For 8 crystals that contain vanadium, the Fermi velocity, c-axis Drude plasma energy, formation energy and product of resistivity and mean free path were calculated with r2SCAN using VASP 6.6.1. The results are tabulated below.

| crystal | mean Fermi velocity (×10⁵ m/s) | c-axis Drude plasma energy (eV) | formation energy (eV/atom) | resistivity × mean free path (×10⁻¹⁶ Ω m²) |
|---|---|---|---|---|
| VWCO (R3m) | 4.253 | 1.626 | -0.77 | 9.450 |
| VIrRuGe (P4mm) | 3.933 | 5.875 | -0.25 | 7.732 |
| NbVB (P3m1) | 3.563 | 3.529 | -0.25 | 9.580 |
| VMoC2 (R3m) | 3.512 | 4.678 | 0.15 | 8.892 |
| VWPC (R3m) | 3.673 | 3.058 | -0.33 | 12.784 |
| VWC2 (P-4m2) | 3.838 | 4.880 | 0.16 | 9.447 |
| NbVSi (P3m1) | 4.817 | 4.497 | 0.03 | 11.431 |
| VWCN (R3m) | 4.649 | 2.591 | -0.43 | 9.381 |

VIrRuGe had the highest c-axis Drude plasma energy, at 5.875 eV, and VWCO the lowest, at 1.626 eV. A higher c-axis Drude plasma energy tended to go with a higher formation energy. VIrRuGe (c-axis Drude plasma energy 5.875 eV, formation energy -0.25 eV/atom) and VMoC2 (c-axis Drude plasma energy 4.678 eV, formation energy 0.15 eV/atom) did not fit: the crystal with the higher c-axis Drude plasma energy had the lower formation energy. For the 4 entries that contain tungsten, the mean c-axis Drude plasma energy came to 3.039 eV. For the others it came to 4.645 eV.